For 12 point defects in crystals that contain silver, the table gives the maximum shift of a host atom and defect formation energy as calculated with PET-OMAD-S in UPET.

```
crystal      crystal structure                                                       defect  max. shift of a host atom (Å)  defect formation energy (eV)
ScZrAgS4                  Imma    S vacancy (next to 1 Ag, 1 Sc and 2 Zr), cell of 27 atoms                          1.666                           3.3
YAgAu4                   F-43m                           Y-on-Au antisite, cell of 24 atoms                          1.037                          -0.3
Sc2TiAgN4                P-6m2                          Ti-on-Ag antisite, cell of 32 atoms                          0.212                          -7.6
Li3Ag                    Fm-3m                                 Ag vacancy, cell of 31 atoms                          0.199                           0.8
Al5Cu4Ag                    Cm  Al-on-Cu antisite (next to 7 Al and 4 Cu), cell of 30 atoms                          0.185                           1.0
Al5Cu2AgIr2                 Cm                  Cu vacancy (10-fold site), cell of 29 atoms                          0.176                           1.2
ZnAg                 CsCl type                                 Ag vacancy, cell of 31 atoms                          0.153                           0.7
LiAg2                     P2/m        Ag vacancy (next to 10 Ag and 2 Li), cell of 23 atoms                          0.062                           0.9
Ag2Au7                   P-31m                                 Ag vacancy, cell of 26 atoms                          0.055                           0.6
Ti2Ag                   I4/mmm                                 Ag vacancy, cell of 26 atoms                          0.045                           1.4
Li2Ag4GeSn                R-3m                          Li-on-Ge antisite, cell of 32 atoms                          0.019                          -0.1
Li6ZnAg                   R-3m                          Ag-on-Zn antisite, cell of 32 atoms                          0.015                          -0.2
```

The defect formation energy and the maximum shift of a host atom show no clear relation in this table. Of all the crystals listed, the S vacancy in ScZrAgS4 has the highest defect formation energy (3.3 eV) and the Ti-on-Ag antisite in Sc2TiAgN4 the lowest (-7.6 eV).